Density, elastic constant C11, Young's modulus and maximum zone-centre phonon frequency without LO shift for crystals of three elements: calculated values

The table below gives the density, elastic constant C11, Young's modulus and maximum zone-centre phonon frequency without LO shift of 11 crystals of three elements, as calculated with PBEsol in VASP.

```
crystal   structure  density (g/cm³)  C11 (GPa)  Young's modulus (GPa)  max. phonon at Γ, no LO shift (cm⁻¹)
Ge3Te2Se     I4/mmm             6.27     115.63                    108                                 124.7
CaPbBi2      P4/mmm             9.36      57.74                     31                                 147.4
Cd2AsI          R3m             5.42      61.09                     21                                 208.7
KAl2Ga        F-43m             3.17      56.76                     14                                 232.5
CuInS2        I-42d             4.84      96.15                     71                                 318.7
YVAl6          I4mm             3.74     185.76                    179                                 344.6
NiRu2Si6     I4/mmm             5.59     198.25                    107                                 387.0
BaCaO2        P-6m2             5.15     142.30                     94                                 470.9
CaMoS4       I4_1/a             3.16      68.34                     34                                 481.1
Tl2SnF6       Fm-3m             6.63      28.67                     16                                 539.4
Sc3In2N5     I4/mmm             6.12     391.62                    314                                 610.6
```

The highest elastic constant C11 in the table is found for Sc3In2N5 (391.62 GPa), and the lowest for Tl2SnF6 (28.67 GPa). Where the Young's modulus is higher, the elastic constant C11 is mostly higher too. Against this tendency, Ge3Te2Se has a higher Young's modulus than NiRu2Si6 (108 GPa against 107 GPa) and still a lower elastic constant C11 (115.63 GPa against 198.25 GPa).